# Density and volume per atom of crystals of three elements

For 15 crystals of three elements, the density and volume per atom were calculated with PBE, using VASP, and the results are collected in the following table. The mean atomic mass is not a result of the calculations. It follows directly from the chemical formula.

| crystal | density (g/cm³) | mean atomic mass (u) | volume per atom (Å³) |
|---|---|---|---|
| BaB2C6 (Amm2) | 3.1 | 25.67 | 13.6 |
| MgCoO2 (Cm) | 4.0 | 28.81 | 12.0 |
| Ti3NiSi8 (Pm-3m) | 3.5 | 35.58 | 16.6 |
| Ti2TaB6 (R-3m) | 7.2 | 37.95 | 8.8 |
| VMnP2 (P-3m1) | 5.4 | 41.96 | 13.0 |
| NaBiO2 (R-3m) | 7.0 | 65.99 | 15.6 |
| HfSnS4 (Pmma) | 4.6 | 70.91 | 25.7 |
| NiCu2Ir (P3m1) | 12.4 | 94.50 | 12.7 |
| ZrTaC (P3m1) | 10.2 | 94.73 | 15.4 |
| Cd2TeS (P3m1) | 5.2 | 96.12 | 31.0 |
| In3Cu2Ag5 (Pm) | 8.7 | 101.09 | 19.2 |
| TlAuO2 (P6_3/mmc) | 10.5 | 108.34 | 17.1 |
| NbGaBi (Cc) | 9.3 | 123.87 | 22.1 |
| Cs6BiSb (P4/mmm) | 4.5 | 141.03 | 52.5 |
| GaPb6Bi (R-3m) | 10.3 | 190.24 | 30.8 |

As the mean atomic mass increases, the volume per atom mostly increases too. NiCu2Ir and Ti3NiSi8 form an exception: with mean atomic mass values of 94.50 u and 35.58 u, the volume per atom of NiCu2Ir (12.7 Å³) is smaller than that of Ti3NiSi8 (16.6 Å³). Another case that does not follow the tendency concerns Ti2TaB6 and BaB2C6. Ti2TaB6 has the higher mean atomic mass of the two (37.95 u compared with 25.67 u), whereas its volume per atom is smaller, at 8.8 Å³ compared with 13.6 Å³ for BaB2C6.